### Calculated energy above the bulk, mean nearest-neighbour distance and ionisation energy for sheets that contain magnesium

Each row is one of 16 sheets that contain magnesium. The columns give energy above the bulk, mean nearest-neighbour distance and ionisation energy. Every value was calculated with PBE+D3(BJ), using VASP.

| crystal | form | energy above the bulk (J/m²) | mean nearest-neighbour distance (Å) | ionisation energy (eV) |
|---|---|---|---|---|
| MgHgI4 | single layer | 0.21 | 2.7746 | 6.15 |
| MgZnI4 | single layer | 0.23 | 2.8695 | 6.19 |
| Mg2ZnCl6 | 2 layers | 0.21 | 2.4823 | 7.96 |
| MgZnCl4 | 3 layers | 0.21 | 2.4794 | 7.90 |
| MgAl2S4 | 2 layers | 0.29 | 2.2593 | 5.32 |
| MgPb3I8 | 2 layers | 0.20 | 3.1049 | 6.09 |
| MgIn2Se4 | single layer | 0.30 | 2.5835 | 5.30 |
| MgCl2 | single layer | 0.20 | 2.5048 | 8.22 |
| MgCd2Cl6 | 2 layers | 0.20 | 2.5497 | 7.94 |
| MgBr2 | 3 layers | 0.22 | 2.6713 | 7.31 |
| MgSe3N | single layer | 0.44 | 2.0530 | 5.43 |
| Mg2SnBr6 | 2 layers | 0.19 | 2.7137 | 6.23 |
| MgZnBr4 | 2 layers | 0.22 | 2.6409 | 7.10 |
| Mg2Br3Cl | single layer | 0.20 | 2.6049 | 7.31 |
| MgI2 | 3 layers | 0.22 | 2.9125 | 6.32 |
| MgCdCl4 | single layer | 0.19 | 2.5433 | 7.91 |

There is no clear pattern between the ionisation energy and the mean nearest-neighbour distance in this data. The largest mean nearest-neighbour distance belongs to MgPb3I8, at 3.1049 Å. The smallest belongs to MgSe3N, at 2.0530 Å.